## Surface energy, ionisation energy, band gap and electron affinity of films with (110) faces that contain arsenic: calculated values

The following table holds the surface energy, ionisation energy, band gap and electron affinity of 9 films with (110) faces that contain arsenic. The values come from calculations in Quantum ESPRESSO with PBEsol.

```
crystal        crystal structure    film  surface energy (J/m²)  ionisation energy (eV)  band gap (eV)  electron affinity (eV)
Ga2AsN(110)                 C2/m   3.4 Å                   0.67                     4.6           0.37                    4.24
GaB2As3(110)              Cmc2_1  16.1 Å                   0.94                     4.7           0.72                    4.01
GaAs(110)            zinc blende  10.0 Å                   0.69                     4.9           0.68                    4.25
In2AsP(110)                I-42d   6.3 Å                   0.65                     5.0           0.43                    4.62
BAs(110)             zinc blende  10.1 Å                   1.68                     5.2           0.32                    4.83
Ga3AsP2(110)              Cmc2_1  11.4 Å                   0.72                     5.2           1.27                    3.96
CdSnAs2(110)               I-42d   4.3 Å                   0.47                     5.3           1.06                    4.22
Ga2InAs3(110)             Cmc2_1   4.0 Å                   0.48                     5.5           1.89                    3.58
Al2AsP(110)               Pmn2_1  10.2 Å                   0.78                     5.5           1.60                    3.93
```

The band gap and the electron affinity tend to move in opposite directions: where the band gap is larger, the electron affinity is mostly smaller. Compared with Ga2AsN(110), GaAs(110) has a larger band gap (0.68 eV against 0.37 eV) but an electron affinity that is larger (4.25 eV against 4.24 eV). This pair runs against the tendency.